The following table gives calculated volume per atom and density for 14 crystals that contain aluminium. The calculations used MACE-MPA-0 as implemented in MACE. Mean atomic masses in the table follow from the formulas and are not outputs of the calculations. Calculations of this kind do not establish whether all of these crystals can be synthesized, and some of them exist only as theoretical structures.

| crystal | structure | volume per atom (Å³) | mean atomic mass (u) | density (g/cm³) |
|---|---|---|---|---|
| YAlSi2O7 | C2/m | 11.3 | 26 | 3.8 |
| LiAl2Ni | Heusler | 12.6 | 30 | 3.9 |
| NbAl2SbO8 | Cm | 12.2 | 33 | 4.5 |
| V3Al2N | P4_132 | 12.2 | 37 | 5.0 |
| Ti2AlAuO6 | Pmm2 | 14.4 | 42 | 4.8 |
| NaMgAlSe3 | C2/c | 25.4 | 52 | 3.4 |
| Al6GaBAs8 | P3m1 | 22.5 | 53 | 3.9 |
| Nb8Al2C3N3 | P-3m1 | 12.9 | 55 | 7.1 |
| ZrTaAl4 | Imma | 17.0 | 63 | 6.2 |
| AlIn4AsP4 | Imm2 | 25.9 | 69 | 4.4 |
| AlGa3In2As6 | Cm | 25.6 | 76 | 4.9 |
| AlGa2In9As12 | Cm | 28.2 | 87 | 5.1 |
| Al3NiPtIr | P4mm | 13.4 | 88 | 10.9 |
| LuZnAlPd | F-43m | 17.6 | 93 | 8.8 |

The density ranges from 3.4 g/cm³ for NaMgAlSe3 to 10.9 g/cm³ for Al3NiPtIr. Where the density is higher, the mean atomic mass is usually higher too. V3Al2N has a higher density than AlIn4AsP4 (5.0 g/cm³ against 4.4 g/cm³), yet its mean atomic mass is lower, at 37 u against 69 u. The lower density of AlIn4AsP4 compared with V3Al2N follows entirely from its larger volume per atom, 25.9 Å³ against 12.2 Å³, which outweighs its heavier atoms.